## A table of crystals of three elements: minimum direct gap and effective hole mass

Using r2SCAN in the unnamed plane-wave code, we calculated the minimum direct gap and effective hole mass of 9 crystals of three elements, and the results are collected in the table below. The structures used here come from an earlier relaxation with rVV10, a different method from the one used for the values. The mean atomic mass is given by the formula of each crystal, not by the calculations.

<table>
<tr><th>crystal</th><th>structure</th><th>minimum direct gap (eV)</th><th>mean atomic mass (u)</th><th>hole mass (mₑ)</th></tr>
<tr><td>ZrSn3Se8</td><td>P-3m1</td><td>1.054</td><td>89.93</td><td>0.5</td></tr>
<tr><td>Mo2SeS3</td><td>P3m1</td><td>1.216</td><td>61.18</td><td>0.8</td></tr>
<tr><td>GeSnS2</td><td>Pmn2_1</td><td>1.420</td><td>63.86</td><td>0.4</td></tr>
<tr><td>B2PN</td><td>C2/m</td><td>1.526</td><td>16.65</td><td>0.6</td></tr>
<tr><td>GeSnS2</td><td>Pmc2_1</td><td>1.548</td><td>63.86</td><td>0.6</td></tr>
<tr><td>GaSBr</td><td>Pmmn</td><td>1.770</td><td>60.56</td><td>0.7</td></tr>
<tr><td>CrMoO6</td><td>P2_1/m</td><td>1.898</td><td>30.49</td><td>2.1</td></tr>
<tr><td>ZnSn3O4</td><td>P4mm</td><td>1.967</td><td>60.69</td><td>0.8</td></tr>
<tr><td>GeSnF4</td><td>P2_1</td><td>4.556</td><td>44.56</td><td>2.6</td></tr>
</table>

For minimum direct gap, GeSnF4 sits at the upper end of the table with 4.556 eV and ZrSn3Se8 at the lower end with 1.054 eV. On the whole, crystals with a larger minimum direct gap also have a larger effective hole mass, though the rule is not strict. The comparison of GeSnS2 (Pmc2_1) with Mo2SeS3 goes against the trend. With 1.548 eV to 1.216 eV, GeSnS2 (Pmc2_1) has the larger minimum direct gap, but with 0.6 mₑ to 0.8 mₑ, its effective hole mass is the smaller of the two. Averaged over the 3 crystals that contain germanium, the minimum direct gap is 2.508 eV. For the others, it is 1.572 eV.